### Change in volume per atom, substitution energy and distance to the site's neighbours of sulfur-doped crystals that contain germanium

The table lists change in volume per atom, substitution energy and distance to the site's neighbours for 9 sulfur-doped crystals that contain germanium, calculated with PBEsol in GPAW.

| crystal | crystal structure | defect | change in volume (%) | substitution energy (eV) | mean distance to neighbours (Å) |
|---|---|---|---|---|---|
| Sr3Ge2As4 | P2_1/c | S-doped, cell of 36 atoms | -0.769 | -0.980 | 2.4748 |
| Ge2SnTe2Se | P3m1 | S-doped, cell of 24 atoms | -0.760 | -0.004 | 2.8717 |
| Sc2Ge3Te3Se3 | C2/m | S-doped, cell of 33 atoms | -0.690 | -0.069 | 2.7757 |
| SiGe | P3m1 | S-doped, cell of 24 atoms | -0.354 | 0.743 | 2.4843 |
| ZnGeP2 | P-4m2 | S-doped, cell of 32 atoms | 0.829 | -0.060 | 2.4113 |
| Si4Ge3C | Amm2 | S-doped, cell of 32 atoms | 3.352 | -2.897 | 2.6701 |
| Si2GeN4 | Imma | S-doped, cell of 28 atoms | 4.967 | 3.451 | 2.2222 |
| Ge3N4 | I-43d | S-doped, cell of 28 atoms | 5.195 | 2.512 | 2.2534 |
| SiGe5N8 | Pm | S-doped, cell of 28 atoms | 5.644 | 3.111 | 2.2258 |

The highest substitution energy belongs to S-doped Si2GeN4 (3.451 eV), the lowest substitution energy to S-doped Si4Ge3C (-2.897 eV). Substitution energy tends to be lower where distance to the site's neighbours is larger. One exception: the distance to the site's neighbours of S-doped Ge2SnTe2Se is larger than that of S-doped Sr3Ge2As4, 2.8717 Å against 2.4748 Å, yet its substitution energy, -0.004 eV, is higher than -0.980 eV. For the 3 crystals that contain nitrogen, mean substitution energy is 3.025 eV. For all others it is -0.544 eV.

Each defect is neutral, and its energy is for atoms exchanged with the pure elements.